Below are net spin moment per atom, density and mean nearest-neighbour distance of 6 crystals of space group Cmcm. We calculated them with VASP at the PBE level. The mean atomic mass follows directly from each formula.

| crystal | net moment per atom (μB) | density (g/cm³) | mean nearest-neighbour distance (Å) | mean atomic mass (u) |
|---|---|---|---|---|
| MgTiCl3 | 0.59 | 2.709 | 2.491 | 35.70 |
| MnSO4 | 0.83 | 3.327 | 1.590 | 25.17 |
| NaCoF3 | 0.60 | 3.914 | 2.109 | 27.78 |
| LiVNiO4 | 0.29 | 4.014 | 1.799 | 25.80 |
| CuSeO4 | 0.17 | 4.491 | 1.730 | 34.42 |
| Al2CoNi | 0.10 | 5.991 | 2.468 | 42.90 |

Al2CoNi has the highest density here (5.991 g/cm³). MgTiCl3 has the lowest (2.709 g/cm³). Crystals with a higher density mostly have a smaller net spin moment per atom. An example against the trend: MnSO4 has a density of 3.327 g/cm³, MgTiCl3 one of 2.709 g/cm³. The net spin moment per atom of MnSO4 is 0.83 μB, which is larger than 0.59 μB for MgTiCl3.